The estimated Vickers hardness and Poisson's ratio given here for 9 crystals that contain antimony are computed values. They come from PBEsol calculations carried out with VASP 6.6.1.

```
crystal             estimated Vickers hardness (GPa)  Poisson's ratio
Ga3SbAsP (Cm)                                   6.20           0.2443
GaB2Sb3 (P3m1)                                  6.77           0.2590
Al2GaSb3 (I-4m2)                                4.47           0.2654
Al2GaSb3 (P3m1)                                 4.47           0.2658
Al3GaSb3As (Pm)                                 4.63           0.2718
Al3Sb2P (P3m1)                                  4.84           0.2755
Al2GaIn2Sb5 (R3m)                               3.70           0.2823
Al2In2Sb3As (Cmm2)                              3.89           0.2849
AlIn3Sb2P2 (R3m)                                3.68           0.3035
```

Of all crystals listed, AlIn3Sb2P2 has the highest Poisson's ratio (0.3035). Ga3SbAsP has the lowest Poisson's ratio (0.2443). Crystals with a higher Poisson's ratio tend to have a lower estimated Vickers hardness. The trend is not strict.

An example against the trend is Al3Sb2P. Its Poisson's ratio of 0.2755 exceeds the 0.2654 of Al2GaSb3 (I-4m2). Its estimated Vickers hardness of 4.84 GPa is nonetheless higher than that of Al2GaSb3 (I-4m2), which is 4.47 GPa. The 3 crystals that contain indium have a mean Poisson's ratio of 0.2902. For the others, the mean is 0.2636.